### Crystals that contain tin: density of states near the Fermi level, Young's modulus, Debye temperature and maximum zone-centre phonon frequency without LO shift

We calculate the density of states near the Fermi level, Young's modulus, Debye temperature and maximum zone-centre phonon frequency without LO shift of 9 crystals that contain tin with PBEsol, using VASP 6.6.1, and collect the values in the table below.

| crystal | DOS within 0.2 eV of the Fermi level (states/eV per atom) | Young's modulus (GPa) | elastic Debye temperature (K) | max. phonon at Γ, no LO shift (cm⁻¹) |
|---|---|---|---|---|
| SiSn (Pmma) | 0.1 | 84 | 299.1 | 406.0 |
| SnAs (rock salt) | 0.3 | 93 | 265.6 | 96.9 |
| InAuSn (half-Heusler) | 0.3 | 47 | 152.4 | 114.9 |
| NiCuPd4Sn2 (Pmmm) | 0.4 | 163 | 319.4 | 223.1 |
| CdNiSn2 (P-3m1) | 0.4 | 96 | 256.3 | 198.8 |
| IrSn2 (fluorite) | 0.4 | 102 | 221.5 | 152.3 |
| ZrCuSn2 (P4/nmm) | 0.5 | 129 | 301.4 | 206.1 |
| LuZnSn (half-Heusler) | 0.5 | 72 | 206.2 | 180.6 |
| LuCdSn (half-Heusler) | 0.6 | 25 | 114.9 | 147.7 |

The Debye temperature is highest for NiCuPd4Sn2, at 319.4 K, and lowest for LuCdSn, at 114.9 K. In most cases, a crystal with a higher Debye temperature also has a higher Young's modulus. Compared with IrSn2, SiSn has a higher Debye temperature, 299.1 K against 221.5 K, but a Young's modulus that is lower, 84 GPa against 102 GPa.